# Density and mean nearest-neighbour distance of crystals of two elements

This table summarises the density and mean nearest-neighbour distance of 18 crystals of two elements. The values are not measured but were calculated with SevenNet-l3i5 in SevenNet. It should be kept in mind that the mean atomic mass is determined by the formula, not by the calculations.

```
crystal   structure  density (g/cm³)  mean nearest-neighbour distance (Å)  mean atomic mass (u)
BeF2         P3_121             2.25                                 1.56                 15.67
Si7C5          P3m1             3.03                                 1.88                 21.39
Si2C           Imm2             2.85                                 2.00                 22.73
Ti2O3          R-3c             4.52                                 2.02                 28.75
CrB            Cmcm             6.22                                 1.97                 31.40
NbAl2        P6/mmm             4.98                                 2.66                 48.96
Al7Pd3        Im-3m             4.95                                 2.59                 50.81
MoN         WC type             8.87                                 2.19                 54.98
TiNi3      P6_3/mmc             7.97                                 2.51                 55.99
Si2Sn          Imma             3.92                                 2.46                 58.29
Zr3N2          R-3m             6.83                                 2.30                 60.34
NiCu      CsCl type             9.18                                 2.43                 61.12
AlAg          P2_13             6.62                                 2.69                 67.43
Zr3O         P6_322             6.61                                 2.29                 72.42
LaMg      CsCl type             4.35                                 3.43                 81.61
RhRu2          Immm            12.05                                 2.68                101.68
HgSe         P3_221             7.99                                 2.55                139.78
NiPt3    Cu3Au type            18.33                                 2.74                160.98
```

The mean nearest-neighbour distance and the mean atomic mass rise together in most cases, though not in every pair of crystals. One departure concerns NbAl2 and Zr3O. With a mean nearest-neighbour distance of 2.66 Å, NbAl2 exceeds Zr3O (2.29 Å), while its mean atomic mass, at 48.96 u, is lower than that of Zr3O, at 72.42 u. LaMg stands at the upper end of the range, with a mean nearest-neighbour distance of 3.43 Å, and BeF2 at the lower end, with 1.56 Å.